### Crystals of space group R3m that contain lead compared by volume per atom, minimum optical phonon frequency, maximum zone-centre phonon frequency without LO shift and Young's modulus

Below are 19 crystals of space group R3m that contain lead. For each, the table gives volume per atom, minimum optical phonon frequency, maximum zone-centre phonon frequency without LO shift and Young's modulus, calculated with MACE-MPA-0 in MACE.

```
crystal       volume per atom (Å³)  min. optical phonon at Γ (cm⁻¹)  max. phonon at Γ, no LO shift (cm⁻¹)  Young's modulus (GPa)
InAu2Sn2Pb                  26.633                            32.31                                   113                  37.45
CdPbTeSe                    29.393                            46.58                                   118                  39.49
SnPb4Te2Se3                 31.680                            12.67                                   152                  53.62
CdSnPb2Se4                  27.813                            37.76                                   165                  45.04
Ge2SnPb                     30.322                            29.50                                   175                  38.21
MgPbTeSe                    28.258                            52.16                                   190                  54.60
Ga4SiPb                     22.003                            34.47                                   213                  18.01
Ge5Sn4Pb                    29.858                            20.61                                   227                  39.67
LiAu2Sn2Pb                  25.026                            30.87                                   229                  36.30
SiSn2Pb7                    38.392                            13.08                                   246                  20.09
SiSn2Pb                     32.752                            29.62                                   262                  30.74
Ge9Pb                       24.987                            32.44                                   263                  78.45
Mg2Pb3SeS4                  23.960                            29.68                                   288                  68.44
SiGe2Pb                     26.441                            51.90                                   306                  50.55
Li4GaAu2Pb                  16.983                            40.60                                   343                  54.02
Li4HgRh2Pb                  16.301                            43.44                                   357                  47.19
Li4CdRh2Pb                  16.274                            47.98                                   360                  52.55
Li4ZnRh2Pb                  15.153                            57.07                                   386                  63.51
Zr3Sn2Pb5O15                14.960                           -58.38                                   741                 104.08
```

Volume per atom and maximum zone-centre phonon frequency without LO shift tend to move in opposite directions. Where the volume per atom is larger, the maximum zone-centre phonon frequency without LO shift is mostly lower. Not every crystal fits. SiSn2Pb7 has a larger volume per atom than InAu2Sn2Pb (38.392 Å³ against 26.633 Å³), but a higher maximum zone-centre phonon frequency without LO shift (246 cm⁻¹ against 113 cm⁻¹). The same happens with SiSn2Pb and CdSnPb2Se4. Here SiSn2Pb has a larger volume per atom (32.752 Å³, compared with 27.813 Å³ for CdSnPb2Se4). Its maximum zone-centre phonon frequency without LO shift, however, is higher. The values are 262 cm⁻¹ for SiSn2Pb and 165 cm⁻¹ for CdSnPb2Se4. In the series Li4ZnRh2Pb 15.153 Å³, Li4CdRh2Pb 16.274 Å³, Li4HgRh2Pb 16.301 Å³, only one element is replaced, down the same group. The volume per atom grows step by step. Check the table for negative frequencies first. Each one is an imaginary frequency. Its presence shows that the structure is not stable in this form.